This table holds calculated net spin moments per atom for 8 crystals that contain lithium. The method is PBE, and the program is Quantum ESPRESSO 7.5. Mean atomic mass comes straight from the formula, not from the calculations.

```
crystal,structure,net moment per atom (μB),mean atomic mass (u)
Li2Fe3TeO8,P6_3mc,0.99,31
LiMnAsO4,I-4,0.71,29
LiCr2InF8,I422,0.67,31
Li6CoCl8,Fm-3m,0.20,26
Li3CoF6,R-3,0.20,19
LiVO2,I4_1/amd,0.00,22
LiMnO2,P-1,0.00,23
Li2MnFeO4,P2,0.00,24
```

Crystals with a larger net spin moment per atom mostly have a higher mean atomic mass too. Li2MnFeO4 and Li3CoF6 are one counterexample. The net spin moment per atom of Li3CoF6 (0.20 μB) is larger than that of Li2MnFeO4 (0.00 μB), but the mean atomic mass of Li3CoF6 (19 u) is lower than that of Li2MnFeO4 (24 u).